**Crystals of space group R3m: mean nearest-neighbour distance, formation energy and minimum direct gap**

Here we turn to 17 crystals of space group R3m. Their mean nearest-neighbour distance, formation energy and minimum direct gap, as calculated with LDA in CP2K, are listed in the table that follows.

| crystal | mean nearest-neighbour distance (Å) | formation energy (eV/atom) | minimum direct gap (eV) |
|---|---|---|---|
| Zn3Cd2Se5 | 2.458 | -0.597 | 0.609 |
| InBi3Se3S3 | 2.770 | -0.401 | 0.271 |
| SiGe3 | 2.384 | 0.012 | 0.543 |
| Bi2Te2Se | 3.006 | -0.229 | 0.238 |
| AlGa3P4 | 2.341 | -0.480 | 1.674 |
| Al8P7N | 2.256 | -0.641 | 0.835 |
| Zn3Cd2Te5 | 2.648 | -0.380 | 0.839 |
| Tl3BiSe3 | 2.854 | -0.268 | 0.553 |
| InBiTeSe2 | 2.857 | -0.327 | 0.400 |
| Si3Ge | 2.341 | 0.011 | 1.242 |
| Ga2PBr | 2.460 | -0.344 | 1.381 |
| Cd5Te4S | 2.706 | -0.399 | 0.194 |
| AlGa4Sb5 | 2.624 | -0.155 | 0.252 |
| Zn3Cd2S5 | 2.338 | -0.799 | 1.248 |
| B5Sb2P3 | 1.990 | 0.018 | 1.588 |
| AlBiTeSe2 | 2.746 | -0.416 | 0.623 |
| Al2Ga3AsP4 | 2.352 | -0.483 | 1.427 |

The minimum direct gap is largest for AlGa3P4, where it reaches 1.674 eV, and smallest for Cd5Te4S, where it comes to 0.194 eV. On the whole, crystals with a larger minimum direct gap tend to have a smaller mean nearest-neighbour distance, although the trend is not without exceptions.

The tendency does not hold for Zn3Cd2Te5 and SiGe3. With a larger minimum direct gap (0.839 eV against 0.543 eV), Zn3Cd2Te5 still has a larger mean nearest-neighbour distance (2.648 Å against 2.384 Å). We see the same kind of departure in Tl3BiSe3 and AlGa4Sb5. Of the two, Tl3BiSe3 has the larger minimum direct gap, with 0.553 eV against 0.252 eV for AlGa4Sb5, and yet the mean nearest-neighbour distance of Tl3BiSe3, 2.854 Å, is larger than that of AlGa4Sb5, 2.624 Å. In the series Zn3Cd2S5 1.248 eV, Zn3Cd2Se5 0.609 eV, Zn3Cd2Te5 0.839 eV, only one element changes, moving down a group of the periodic table, yet the minimum direct gap neither rises nor falls all the way.